This table collects calculated minimum direct gap and electron affinity for 12 films that contain potassium. The method throughout is PBE, and the program is GPAW.

| crystal | crystal structure | film | minimum direct gap (eV) | electron affinity (eV) |
|---|---|---|---|---|
| K2BrCl(110) | P4/mmm | 13.1 Å | 4.59 | 1.52 |
| RbKY2F8(11-20) | – | 8 Å, Rb at the surface | 6.39 | 1.15 |
| K2IBr(110) | P4/mmm | 11.9 Å | 3.29 | 1.95 |
| KClO3(100) | Pnma | 20.7 Å | 5.36 | 1.17 |
| KF(001) | – | 14 Å, K at the surface | 5.17 | 0.81 |
| KNaY2F8(11-20) | – | 8 Å, Na at the surface | 6.48 | 1.51 |
| KCl(110) | rock salt | 20.3 Å | 4.37 | 1.43 |
| K5Br2Cl3(100) | C2/m | 6.6 Å | 3.26 | 2.11 |
| KInTe2(101) | I4/mcm | 5.7 Å | 1.90 | 2.67 |
| KInI2(010) | – | 12 Å, K at the surface | 1.45 | 2.35 |
| KNaTe(001) | Pnma | 14.1 Å | 1.81 | 1.74 |
| CsKPtBr3Cl3(11-20) | R3m | 3.7 Å | 2.00 | 4.50 |

- As a rule, crystals with a larger electron affinity have a smaller minimum direct gap, though the tendency is not strict.
- Compare KNaY2F8(11-20) with KF(001): the electron affinity of KNaY2F8(11-20) is larger (1.51 eV against 0.81 eV), while its minimum direct gap is larger (6.48 eV against 5.17 eV). This runs against the tendency.
- For the 3 crystals that contain fluorine, the mean electron affinity comes to 1.16 eV. The remaining crystals give a mean of 2.16 eV.